## Computed maximum shift of a host atom, defect formation energy, maximum gap near the Fermi level and outward shift of the neighbours of point defects in crystals that contain lithium

This table collects calculated maximum shift of a host atom, defect formation energy, maximum gap near the Fermi level and outward shift of the neighbours for 6 point defects in crystals that contain lithium. The calculations used r2SCAN and were carried out in GPAW 26.7.0.

| crystal | crystal structure | defect | max. shift of a host atom (Å) | defect formation energy (eV) | max. gap near the Fermi level (eV) | mean outward shift of neighbours (Å) |
|---|---|---|---|---|---|---|
| KLi2PS4 | I-42m | Li-on-P antisite, cell of 32 atoms | 0.9 | 3.0 | 2.3 | -0.08 |
| LiC | Immm | Li vacancy, cell of 31 atoms | 0.2 | 4.5 | 3.7 | 0.06 |
| Li2Cu2TeSe | P4mm | Te-on-Se antisite, cell of 24 atoms | 0.2 | 0.4 | 1.0 | 0.07 |
| Li2S | antifluorite | Li vacancy, cell of 47 atoms | 0.2 | 1.4 | 4.0 | 0.12 |
| Ba2Li2CS | P-6m2 | S vacancy, cell of 23 atoms | 0.1 | 5.1 | 0.4 | -0.09 |
| LiBr | rock salt | Br vacancy, cell of 53 atoms | 0.1 | 4.6 | 3.6 | -0.05 |

The largest and smallest values of outward shift of the neighbours are found for the Li vacancy in Li2S (0.12 Å) and the S vacancy in Ba2Li2CS (-0.09 Å) respectively. The defect formation energy mostly decreases as the outward shift of the neighbours increases, with some exceptions. The tendency does not hold for the Li vacancy in LiC and the Li-on-P antisite in KLi2PS4. Although the Li vacancy in LiC has a larger outward shift of the neighbours (0.06 Å against -0.08 Å), its defect formation energy is higher (4.5 eV against 3.0 eV).

The defects are neutral, and their energies are for atoms exchanged with the pure elements.